Minimum direct gap, effective electron mass and effective hole mass of crystals that contain tin

We calculated the minimum direct gap, effective electron mass and effective hole mass of 19 crystals that contain tin with PBE, using VASP 6.6.1, and the results are collected in the table. The mean atomic mass in the table is taken from the formula rather than from the calculations.

```
crystal       structure  minimum direct gap (eV)  electron mass (mₑ)  mean atomic mass (u)  hole mass (mₑ)
Ca2TiSnO6          Amm2                      3.3               1.125                    34           1.528
Si3SnO8            Pmm2                      3.1               0.332                    28           1.417
BaSrTiSnO6         Pmmm                      2.8               0.392                    49           1.123
Mg4HfSi2SnN8         P1                      2.7               0.343                    35           2.551
SnC2O6             C222                      2.1               0.616                    27           2.507
ZrSiSn2O6          Amm2                      2.0               0.354                    45           0.495
Al2GeSnO6            R3                      2.0               0.679                    34           1.895
KSn2BiO6           Amm2                      1.8               0.313                    58           1.614
La3Sn2N3O4         Immm                      1.7               0.503                    63           2.062
La2SnPbO6          I4/m                      1.6               1.436                    70           0.821
Cs2CdSnI6          P4/m                      1.5               0.356                   126           0.317
SiGeSn2O8          Imm2                      1.4               0.220                    39           1.449
Si4SnC5            Imm2                      1.0               0.299                    29           0.593
MgZn5Sn2Te8        P3m1                      1.0               0.637                   101           0.471
BaAg2SnS4          I222                      1.0               0.325                    75           0.461
CsSnBr2Cl        P4/mmm                      0.7               0.142                    89           0.081
Ge2SnN4            Imma                      0.5               0.125                    46           0.726
GeSnS2              R3m                      0.4               0.218                    64           0.164
SrCaSn             Pnma                      0.3               0.206                    82           0.353
```

On the whole, crystals with a larger effective hole mass also have a larger minimum direct gap, though the pattern is not without exceptions. The tendency does not always hold. For La3Sn2N3O4 the effective hole mass is 2.062 mₑ, for BaSrTiSnO6 it is 1.123 mₑ. The minimum direct gap of La3Sn2N3O4 is 1.7 eV, which is smaller than the 2.8 eV of BaSrTiSnO6. Averaged over the 10 crystals that contain oxygen, the effective hole mass comes to 1.491 mₑ. For the remaining crystals the mean is 0.635 mₑ.